**Distance to the site's neighbours, change in volume per atom, maximum gap near the Fermi level and maximum atomic spin moment for a set of point defects in crystals that contain zirconium**

The following values of distance to the site's neighbours, change in volume per atom, maximum gap near the Fermi level and maximum atomic spin moment were computed for 9 point defects in crystals that contain zirconium. All calculations were performed with PBE in VASP 6.6.1.

| crystal | crystal structure | defect | mean distance to neighbours (Å) | change in volume (%) | max. gap near the Fermi level (eV) | max. spin moment of an atom (μB) |
|---|---|---|---|---|---|---|
| Zr3HfO8 | I-42m | Y-doped, cell of 24 atoms | 2.27 | 2.57 | 4.1 | 0.100 |
| ZrSiO4 | I4_1/a | 25% In | 2.29 | 1.74 | 3.9 | 0.077 |
| ZrO2 | P4_2/nmc | Bi-doped, cell of 24 atoms | 2.22 | 3.19 | 3.0 | 0.162 |
| SrZrO3 | cubic perovskite | 8.33% N | 2.10 | 0.93 | 2.8 | 0.388 |
| ZrP2O7 | Pa-3 | Cl-doped, cell of 40 atoms | 2.21 | 0.79 | 2.7 | 0.236 |
| ZrHfSi2O8 | I-4m2 | Bi-doped, cell of 36 atoms | 2.09 | 4.09 | 2.7 | 0.314 |
| Zr2TiSiO8 | I-4m2 | Bi-doped, cell of 48 atoms | 2.11 | 1.48 | 2.5 | 0.265 |
| Ba2ZrPbO6 | P4/mmm | Al-doped, cell of 40 atoms | 2.00 | −2.11 | 1.1 | 0.112 |
| BaSrZrTiO6 | F-43m | Fe-doped, cell of 40 atoms | 1.96 | −1.85 | 0.9 | 3.087 |

At one end of the range lies ZrSiO4 with 25% In, whose distance to the site's neighbours of 2.29 Å is the largest in the table. At the other end lies Fe-doped BaSrZrTiO6, with 1.96 Å. As a rule, though not without exceptions, the distance to the site's neighbours is larger for those crystals whose maximum gap near the Fermi level is larger. An exception to this is found in SrZrO3 with 8.33% N and Cl-doped ZrP2O7. The maximum gap near the Fermi level of SrZrO3 with 8.33% N is larger (2.8 eV against 2.7 eV), yet its distance to the site's neighbours is smaller, at 2.10 Å compared with 2.21 Å.